This entry covers 15 crystals that contain silicon. Their formation energies were calculated with PET-OMAD-S, using UPET. Mean atomic masses are taken from the formulas.

| crystal | formation energy (eV/atom) | mean atomic mass (u) |
|---|---|---|
| SiSnAs2 (I-42d) | 0.1055 | 74 |
| NbWSi4 (C2/m) | -0.5102 | 65 |
| MgSiN2 (I-42d) | -1.2796 | 20 |
| HfSi2C3 (Cmc2_1) | -0.1799 | 45 |
| HfSi5C6 (P3m1) | -0.1492 | 33 |
| Mg8SiGe3 (Pm-3m) | -0.2557 | 37 |
| Ti2Ta2NbSi5 (R3m) | -0.3118 | 69 |
| TaWSiC (R3m) | -0.2151 | 101 |
| Si3Ge5Pb2 (Imm2) | 0.1622 | 86 |
| Si5Sn2C (Cmm2) | 0.3080 | 49 |
| TiTa2NbSi8 (C222) | -0.6260 | 61 |
| TiNbSi2 (Cmmm) | -0.4979 | 49 |
| MgSiP2 (Pna2_1) | -0.4132 | 29 |
| Si3Ge (Pmn2_1) | 0.0068 | 39 |
| TiTaSi2Ge2 (C2) | -0.5108 | 72 |

The formation energy is highest for Si5Sn2C, with 0.3080 eV/atom. It is lowest for MgSiN2, with -1.2796 eV/atom. No clear link between formation energy and mean atomic mass appears here.